# Computed values of mean nearest-neighbour distance, minimum direct gap and ionisation energy: films with (100) faces that contain nitrogen

For each of 15 films with (100) faces that contain nitrogen, the table gives mean nearest-neighbour distance, minimum direct gap and ionisation energy. The values come from calculations with PBE, carried out in VASP 6.6.1.

```
crystal          crystal structure                     film  mean nearest-neighbour distance (Å)  minimum direct gap (eV)  ionisation energy (eV)
AlB2N3(100)                   Imm2                    5.5 Å                                 1.56                    2.859                    5.75
ZnGeN2(100)                 Pna2_1                    8.3 Å                                 1.85                    1.162                    5.51
Al3PN2(100)                   Imm2                    6.7 Å                                 1.92                    2.301                    5.49
Al2Ga3InN6(100)                  –  10 Å, In at the surface                                 1.91                    1.424                    5.45
Ga4AsP2N(100)                    –    8 Å, N at the surface                                 2.15                    1.323                    5.37
GaIn2N3(100)                Cmc2_1                   10.4 Å                                 2.03                    0.506                    5.16
Li2CN2(100)                 I4/mmm                    7.4 Å                                 1.55                    3.574                    4.95
AlGa2As2N(100)               I-4m2                    3.8 Å                                 2.17                    0.410                    4.86
MgSiN2(100)                 Pna2_1                    8.0 Å                                 1.77                    2.185                    4.78
Al3As2N(100)                 I-4m2                    7.5 Å                                 2.17                    0.466                    4.68
Mg2SiSnN4(100)                 I-4                    4.7 Å                                 1.90                    0.861                    4.38
Sc4InN5(100)                  I4/m                    7.2 Å                                 2.12                    1.621                    3.89
YSc4N5(100)                   C2/m                   18.8 Å                                 2.18                    0.329                    3.81
Sc5InN6(100)                  C2/m                    6.8 Å                                 2.23                    0.819                    3.74
Mg3PN(100)                    Pnma                   11.8 Å                                 2.18                    1.155                    3.40
```

Where the mean nearest-neighbour distance is larger, the minimum direct gap is mostly smaller. Against the trend, Sc4InN5(100), although its mean nearest-neighbour distance (2.12 Å) is larger than that of Mg2SiSnN4(100) (1.90 Å), has a minimum direct gap of 1.621 eV, which is larger than the 0.861 eV of Mg2SiSnN4(100). A further exception is Al3PN2(100): its mean nearest-neighbour distance is larger than that of ZnGeN2(100) (1.92 Å against 1.85 Å), yet its minimum direct gap is larger (2.301 eV against 1.162 eV). Although Al3PN2(100) and Mg2SiSnN4(100) are close in mean nearest-neighbour distance, at 1.92 Å and 1.90 Å, they differ clearly in minimum direct gap, at 2.301 eV and 0.861 eV. Of all entries, Li2CN2(100) has the largest minimum direct gap, 3.574 eV, and YSc4N5(100) the smallest minimum direct gap, 0.329 eV.